### A table of calculated Fermi velocity and density of states near the Fermi level for crystals of space group P-6m2 that contain nitrogen

Calculations with MS2 in VASP 6.6.1 gave the Fermi velocity and density of states near the Fermi level for 11 crystals of space group P-6m2 that contain nitrogen, which are tabulated below. Structural relaxation had been performed beforehand with PBE. The mean atomic mass in the table was obtained directly from the formula and not from the calculations.

| crystal | mean atomic mass (u) | mean Fermi velocity (×10⁵ m/s) | DOS within 0.2 eV of the Fermi level (states/eV per atom) |
|---|---|---|---|
| Ti2IN | 59.16 | 2.40 | 0.743 |
| Ti2BrN | 47.41 | 2.71 | 0.588 |
| WMoN2 | 76.95 | 6.25 | 0.534 |
| ZrVN2 | 42.55 | 3.01 | 0.502 |
| VMoN2 | 43.73 | 4.30 | 0.482 |
| TaMoN2 | 76.23 | 4.55 | 0.472 |
| MnMoN2 | 44.73 | 1.68 | 0.467 |
| NbMoN2 | 54.22 | 4.67 | 0.467 |
| ZrMoN2 | 53.80 | 2.60 | 0.452 |
| Zr2NCl | 57.98 | 4.14 | 0.365 |
| ZrWN2 | 75.77 | 2.80 | 0.166 |

The density of states near the Fermi level ranged from 0.166 states/eV per atom for ZrWN2 to 0.743 states/eV per atom for Ti2IN. No clear relation between the mean atomic mass and the density of states near the Fermi level was found in this table. Grouping the crystals showed a mean density of states near the Fermi level of 0.371 states/eV per atom for the 4 that contain zirconium, against 0.536 states/eV per atom for all others. The density of states near the Fermi level did not vary monotonically down the group in the series VMoN2 0.482 states/eV per atom, NbMoN2 0.467 states/eV per atom, TaMoN2 0.472 states/eV per atom.